Band gap and effective electron mass of crystals that contain oxygen

Calculated values of the band gap and effective electron mass follow for 6 crystals that contain oxygen. The method is LDA, and the program is SIESTA 5.4.2. The crystal structures had been relaxed with r2SCAN beforehand. The mean atomic mass comes from the formula alone, not from the calculations.

| crystal | structure | band gap (eV) | electron mass (mₑ) | mean atomic mass (u) |
|---|---|---|---|---|
| GeO2 | Pbca | 1.820 | 0.23 | 34.88 |
| AgAu3Bi4O8 | Imm2 | 1.065 | 0.36 | 103.92 |
| ZrHf2MoO8 | P-42m | 0.546 | 1.74 | 56.01 |
| AlFe2BiO6 | R3 | 0.353 | 1.62 | 44.36 |
| Sc2TaNbO8 | P2 | 3.561 | 1.91 | 40.98 |
| SrAl2B2O7 | R32 | 4.578 | 0.54 | 22.93 |

The mean atomic mass tends to fall as the band gap rises. Compare AgAu3Bi4O8 with AlFe2BiO6: the band gap is 1.065 eV and 0.353 eV, so AgAu3Bi4O8 has the larger band gap. The mean atomic mass of AgAu3Bi4O8 (103.92 u) is nevertheless higher than that of AlFe2BiO6 (44.36 u). In the table, SrAl2B2O7 has the largest band gap, at 4.578 eV, and AlFe2BiO6 has the smallest band gap, at 0.353 eV.